Computed volume per atom, density, density of states near the Fermi level and formation energy in crystals that contain lead

I ran PBEsol calculations in VASP for 8 crystals that contain lead. The table gives the resulting volume per atom, density, density of states near the Fermi level and formation energy for each of them.

```
crystal              volume per atom (Å³)  density (g/cm³)  DOS within 0.2 eV of the Fermi level (states/eV per atom)  formation energy (eV/atom)
SnPbPF (Amm2)                      22.307             7.00                                                        0.3                     -0.6148
Cd4PbS5 (I4/mmm)                   20.962             6.47                                                        0.1                     -0.5076
SrSn2PbSe6 (P4/mmm)                28.583             5.84                                                        0.4                     -0.3798
Nb3Pb (Pm-3n)                      18.642            10.82                                                        1.4                      0.0635
Ga5Pb3 (C222)                      23.159             8.70                                                        0.4                      0.0821
RhPb (CsCl type)                   18.335            14.04                                                        1.2                      0.1156
GeSnPb3 (R3m)                      36.023             7.49                                                        0.2                      0.2614
SiPb (I-4m2)                       23.425             8.34                                                        0.5                      0.5026
```

The density of states near the Fermi level ranges from 0.1 states/eV per atom for Cd4PbS5 up to 1.4 states/eV per atom for Nb3Pb. Crystals with a higher density of states near the Fermi level mostly have a higher density as well. Compare SrSn2PbSe6 with GeSnPb3: with density of states near the Fermi level values of 0.4 states/eV per atom and 0.2 states/eV per atom, the density of states near the Fermi level of SrSn2PbSe6 is higher. Its density, however, is lower, at 5.84 g/cm³ against 7.49 g/cm³. A mean density of states near the Fermi level of 0.3 states/eV per atom holds for the 3 crystals that contain tin, and one of 0.7 states/eV per atom for all others.